We calculate effective hole mass and minimum direct gap for 12 crystals of space group P-3m1 with PBEsol, using FLEUR MaX-R8.1, and list them below. The geometries are those relaxed beforehand with r2SCAN.

| crystal | hole mass (mₑ) | minimum direct gap (eV) |
|---|---|---|
| Y2O3 | 0.87 | 4.4 |
| Ca2MgO3 | 0.88 | 4.3 |
| LaScAl2O6 | 1.61 | 3.7 |
| Ca3SeS2 | 0.48 | 2.8 |
| KAgCl2 | 1.47 | 2.6 |
| CsAu3Te2 | 0.94 | 2.3 |
| Ba3SeS2 | 0.56 | 2.2 |
| GaAg2BiO4 | 1.66 | 1.6 |
| KIrS2 | 0.93 | 1.3 |
| LiIrS2 | 0.74 | 1.2 |
| NaIrS2 | 0.89 | 1.1 |
| NaLi2LaSb2 | 0.33 | 0.9 |

In this set, minimum direct gaps do not follow effective hole masses in any clear way. Splitting the table gives a mean minimum direct gap of 3.5 eV for the 4 crystals that contain oxygen and 1.8 eV for the rest.